The table lists the maximum atomic spin moment and density of states near the Fermi level of 8 crystals that contain iron. All values were calculated with PBE+rVV10L in VASP.

| crystal | max. spin moment of an atom (μB) | DOS within 0.2 eV of the Fermi level (states/eV per atom) |
|---|---|---|
| FeCo (CsCl type) | 2.778 | 0.72 |
| Mn2FePt (P4/mmm) | 3.674 | 0.88 |
| Mn2FeCo (P4/mmm) | 2.771 | 0.98 |
| FePt (P4/mmm) | 2.925 | 0.66 |
| Fe6NiPt (P4/mmm) | 2.774 | 0.92 |
| FeNi (P4/mmm) | 2.612 | 0.63 |
| Mn2FeNi (P4/mmm) | 3.467 | 0.92 |
| Ca2FeCuO4 (P4/mmm) | 2.971 | 0.36 |

The density of states near the Fermi level varies without a clear pattern as the maximum atomic spin moment changes. For FeCo, the maximum atomic spin moment is 2.778 μB and the density of states near the Fermi level is 0.72 states/eV per atom. For Mn2FeCo, they are 2.771 μB and 0.98 states/eV per atom. So the maximum atomic spin moment matches closely, but the density of states near the Fermi level clearly differs.